# Computed surface energy and mean nearest-neighbour distance for films that contain zinc

This report covers 12 films that contain zinc. Their surface energy and mean nearest-neighbour distance were obtained from MACE-MPA-0+D3(BJ) calculations carried out in MACE and are given in the following table.

| crystal | crystal structure | film | surface energy (J/m²) | mean nearest-neighbour distance (Å) |
|---|---|---|---|---|
| ZnHgSeS(11-20) | R3m | 8.1 Å | 0.436 | 2.3941 |
| Zn4CdSe5(100) | I-4m2 | 8.2 Å | 0.523 | 2.4442 |
| ZnCdTe2(010) | Cm | 4.4 Å | 0.326 | 2.6496 |
| Mg2ZnCdO4(11-20) | P3m1 | 5.0 Å | 1.312 | 1.9617 |
| MgZn4O5(110) | I4/mmm | 6.4 Å | 1.115 | 2.1340 |
| ZnSiN2(11-20) | P3m1 | 6.1 Å | 1.455 | 1.7585 |
| ZnTe(110) | zinc blende | 13.1 Å | 0.406 | 2.6200 |
| ZnHgS2(11-20) | R3m | 7.9 Å | 0.424 | 2.3637 |
| MgZnPI(11-20) | P3m1 | 4.3 Å | 0.433 | 2.3755 |
| ZnO(110) | zinc blende | 9.8 Å | 1.257 | 1.9492 |
| ZnS(110) | zinc blende | 7.7 Å | 0.700 | 2.2908 |
| MgZn5O6(10-10) | P31m | 14.6 Å | 1.256 | 1.9598 |

In general, the larger the mean nearest-neighbour distance, the lower the surface energy, with some exceptions. One departure from the trend concerns Zn4CdSe5(100) and ZnHgS2(11-20). With a mean nearest-neighbour distance of 2.4442 Å, Zn4CdSe5(100) lies above ZnHgS2(11-20) at 2.3637 Å, but its surface energy, 0.523 J/m², is higher than that of ZnHgS2(11-20), 0.424 J/m². Of the crystals in the table, ZnCdTe2(010) has the largest mean nearest-neighbour distance, at 2.6496 Å, and ZnSiN2(11-20) the smallest, at 1.7585 Å.